### Table of crystals that contain carbon with mean nearest-neighbour distance, electronic permittivity and formation energy

This table holds mean nearest-neighbour distance, electronic permittivity and formation energy of 6 crystals that contain carbon. None of it is measured. I calculated everything with PBE in VASP. The mean atomic mass is not computed. I derived it from the formula.

```
crystal	mean nearest-neighbour distance (Å)	electronic relative permittivity	formation energy (eV/atom)	mean atomic mass (u)
Si5PbC6 (P31m)	1.92	8.510	0.07	35.0
CaBe2CS (P3m1)	2.03	7.292	-0.54	20.4
Si2CO6 (C2)	1.49	2.742	-2.12	18.2
NaLiMgC2O6 (R3)	1.52	2.477	-1.95	15.8
SiC2N4 (Pn-3m)	1.28	2.590	-0.24	15.4
NaLiCO3 (C2/m)	1.59	2.341	-1.75	15.0
```

The electronic permittivity ranges from 2.341 for NaLiCO3 to 8.510 for Si5PbC6. Crystals with a higher electronic permittivity mostly have a higher mean atomic mass too. SiC2N4 and NaLiMgC2O6 go against this. SiC2N4 has the higher electronic permittivity (2.590 against 2.477), yet its mean atomic mass is lower: 15.4 u against 15.8 u.